Computed change in volume per atom and distance to the site's neighbours for point defects in crystals that contain tellurium

The following table summarizes the change in volume per atom and distance to the site's neighbours of 16 point defects in crystals that contain tellurium, as calculated with VASP at the PBE+D3(BJ) level.

| crystal | crystal structure | defect | change in volume (%) | mean distance to neighbours (Å) |
|---|---|---|---|---|
| RhTe2 | CdI2 type | P-doped, cell of 27 atoms | -0.7 | 2.29 |
| ZrSiTe | P4/nmm | P-doped, cell of 48 atoms | -2.3 | 2.65 |
| Pt2TeSe2S | Pm | 12.5% Bi | 1.9 | 2.74 |
| TiSnTe4 | P3m1 | Al-doped, cell of 24 atoms | -1.7 | 2.77 |
| Mo4Te4Se3S | P3m1 | I-doped, cell of 36 atoms | -0.1 | 2.75 |
| ZrHfTeSeS2 | Pm | Sb-doped, cell of 24 atoms | 0.1 | 2.92 |
| TaMoTeSe3 | P3m1 | V-doped, cell of 24 atoms | -1.0 | 2.54 |
| Al4TeSe2S | P3m1 | Cl-doped, cell of 32 atoms | -0.2 | 2.62 |
| HfTiTe2Se2 | P3m1 | 12.5% As | -1.1 | 2.62 |
| ZrSnTe4 | P-3m1 | 25% Bi | -1.6 | 3.09 |
| VMoTe2S2 | P-6m2 | 25% As | 1.1 | 2.54 |
| Al2Te3 | R3 | 6.25% Mg | -0.3 | 2.81 |
| Bi2Sb2Te3Se3 | R3m | Zr-doped, cell of 30 atoms | -0.8 | 2.74 |
| TiPd4Te6Se4 | P3m1 | 5.56% I | 0.7 | 2.78 |
| Sb2Te3 | R-3m | 16.7% As | -6.7 | 2.91 |
| Zr2TeS3 | P3m1 | 16.7% P, +3% biaxial strain in the (0001) plane | -4.0 | 2.57 |

Of all entries, Pt2TeSe2S with 12.5% Bi shows the largest change in volume per atom (1.9 %) and Sb2Te3 with 16.7% As the smallest (-6.7 %). When the distance to the site's neighbours is compared with the change in volume per atom, no clear pattern emerges. A mean change in volume per atom of -0.1 % is obtained for the 8 crystals that contain selenium, and one of -2.0 % for the remaining crystals.